Crystals of space group Pnma compared by minimum direct gaps

None of the values below were measured. The minimum direct gaps of these 8 crystals of space group Pnma were calculated with PBEsol in CP2K. The column for mean atomic mass is the exception here: it is read off the formula, not computed.

| crystal | mean atomic mass (u) | minimum direct gap (eV) |
|---|---|---|
| LaGaO3 | 51.33 | 3.663 |
| ZrO2 | 41.07 | 4.215 |
| SO3 | 20.01 | 1.132 |
| LuGaO3 | 58.54 | 3.647 |
| TeO3 | 43.90 | 1.283 |
| CaTiO3 | 27.19 | 2.400 |
| MgAl2S4 | 29.50 | 3.024 |
| WO3 | 57.96 | 0.718 |

ZrO2 tops the list for minimum direct gap with 4.215 eV, while WO3 comes last with 0.718 eV. Set side by side, the mean atomic masses and minimum direct gaps in the table do not follow each other in any obvious way. In mean atomic mass, LuGaO3 and WO3 hardly differ (58.54 u and 57.96 u), yet the minimum direct gap of LuGaO3 is 3.647 eV while that of WO3 is 0.718 eV.